Below are 13 crystals of space group Pm with their longitudinal speed of sound, Young's modulus and Poisson's ratio, as calculated using MACE with MACE-MPA-0. Unlike the other columns, the mean atomic mass is taken from the formula rather than calculated.

\begin{tabular}{lrrrr}
\hline
crystal & longitudinal speed of sound (km/s) & mean atomic mass (u) & Young's modulus (GPa) & Poisson's ratio \\
\hline
Fe3CoB4 & 8.040 & 34 & 392.8 & 0.24 \\
Ta2Nb2AsP3 & 6.262 & 89 & 294.1 & 0.27 \\
MnCo2NiB4 & 7.473 & 34 & 317.5 & 0.28 \\
Hf2WMoO10 & 2.879 & 57 & 32.7 & 0.29 \\
Al3P2N & 8.031 & 26 & 123.1 & 0.31 \\
NiPd2IrSi4 & 5.462 & 72 & 183.9 & 0.31 \\
HfSi3Ge2N8 & 7.006 & 37 & 154.2 & 0.35 \\
NiAgPt2Si4 & 4.585 & 84 & 119.0 & 0.36 \\
MgCdO2 & 5.264 & 42 & 80.1 & 0.36 \\
Nb3Pt4WSi4 & 5.503 & 113 & 225.2 & 0.36 \\
Ta3Nb3C5N & 5.929 & 75 & 211.5 & 0.36 \\
SiGeSn4N8 & 5.954 & 49 & 106.0 & 0.37 \\
Ni2Pd4GeSn2 & 4.115 & 95 & 76.9 & 0.40 \\
\hline
\end{tabular}

Longitudinal speed of sound ranges from 2.879 km/s for Hf2WMoO10 up to 8.040 km/s for Fe3CoB4. By and large, longitudinal speed of sound increases along with Young's modulus across these crystals. Compare Nb3Pt4WSi4 with Al3P2N. The Young's modulus of Nb3Pt4WSi4 is higher (225.2 GPa against 123.1 GPa), yet its longitudinal speed of sound (5.503 km/s) is lower than that of Al3P2N (8.031 km/s).